The table below lists the volume per atom, formation energy and band gap of 17 crystals of space group P2_1/c that contain oxygen, which we calculate with PBE in Quantum ESPRESSO. The mean atomic mass in the table is not a result of the calculations but follows from the formula.

| crystal | volume per atom (Å³) | formation energy (eV/atom) | mean atomic mass (u) | band gap (eV) |
|---|---|---|---|---|
| Hg3Cl2O2 | 20.96 | -0.435 | 100.67 | 0.4 |
| Na2ZnO2 | 13.71 | -1.347 | 28.67 | 1.5 |
| TaRuO4 | 10.42 | -1.775 | 57.67 | 0.0 |
| Li2SO4 | 12.25 | -1.913 | 15.71 | 6.1 |
| SiGeO4 | 8.87 | -2.076 | 27.45 | 2.7 |
| LiMoP2O8 | 12.49 | -2.078 | 24.40 | 0.2 |
| TiSnO4 | 10.63 | -2.155 | 38.43 | 1.8 |
| TiWO4 | 11.13 | -2.389 | 49.28 | 0.0 |
| ZrGeO4 | 11.35 | -2.393 | 37.98 | 2.4 |
| HfGeO4 | 11.25 | -2.487 | 52.52 | 2.4 |
| TiVO4 | 10.32 | -2.666 | 27.13 | 0.0 |
| TiNbO4 | 11.41 | -2.783 | 34.13 | 0.0 |
| HfSiO4 | 10.25 | -2.931 | 45.10 | 3.2 |
| HfNbO4 | 12.42 | -2.945 | 55.90 | 0.0 |
| TiO2 | 9.97 | -2.996 | 26.62 | 2.4 |
| Y2ZrZnO6 | 12.61 | -3.053 | 43.04 | 2.8 |
| ZrTiO4 | 11.79 | -3.175 | 33.85 | 2.2 |

The volume per atom ranges from 8.87 Å³ for SiGeO4 to 20.96 Å³ for Hg3Cl2O2. In this table, the volume per atom does not follow the formation energy in any clear way.

Measured volumes are usually slightly smaller than those from PBE, so its densities run slightly low.